Crystals that contain aluminium: band gap, Young's modulus, elastic constant C44 and elastic constant C12

Calculated band gap, Young's modulus, elastic constant C44 and elastic constant C12 for 7 crystals that contain aluminium. Method LDA, program SIESTA. Band gaps calculated with LDA are usually smaller than measured ones.

| crystal | band gap (eV) | Young's modulus (GPa) | C44 (GPa) | C12 (GPa) |
|---|---|---|---|---|
| AlBN2 (P-4m2) | 3.00 | 470 | 231.5 | 37 |
| LiAlS2 (P3m1) | 1.54 | 50 | 13.2 | 44 |
| AlP (zinc blende) | 1.39 | 120 | 61.0 | 66 |
| Al4Se3S (P3m1) | 1.00 | 48 | 8.7 | 27 |
| AlRu (CsCl type) | 0.00 | 305 | 138.4 | 164 |
| Al3Co2 (P-3m1) | 0.00 | 223 | 86.5 | 112 |
| AlPd (CsCl type) | 0.00 | 158 | 90.4 | 158 |

Crystals with a larger band gap mostly have a lower elastic constant C12. Exception: LiAlS2 has the larger band gap (1.54 eV vs 1.00 eV for Al4Se3S), but its elastic constant C12 is higher (44 GPa vs 27 GPa).